### A look at the densities of crystals of space group R3m that contain carbon

I ran LDA calculations in SIESTA 5.4.2 for 11 crystals of space group R3m that contain carbon, and the table collects the resulting densities. The mean atomic mass is not a result of the calculations. I read it off the formula.

```
crystal,mean atomic mass (u),density (g/cm³)
Ge2Sn5C3,77,6.401
Ge3C2,48,5.562
Si3Ge2PbC2,58,5.932
ZrHfC,94,9.777
HfTa2MoC4,86,13.129
NbSiSnC,63,6.416
MgPbSeC,81,5.946
GeSn5C4,71,6.571
TaSnPbC,130,10.464
Ti4VC2N3,31,5.580
HfTa2NbC4,85,12.804
```

Crystals with a higher mean atomic mass mostly turn out to have a higher density as well. The rule does not hold for ZrHfC compared with HfTa2NbC4. Its mean atomic mass is higher (94 u versus 85 u), but its density is lower (9.777 g/cm³ versus 12.804 g/cm³). Why is ZrHfC less dense than HfTa2NbC4 when its atoms weigh more? They are spread out more, at 15.9 Å³ per atom compared with 11.0 Å³. Density is simply the mean atomic mass divided by the volume per atom, and here the volume wins.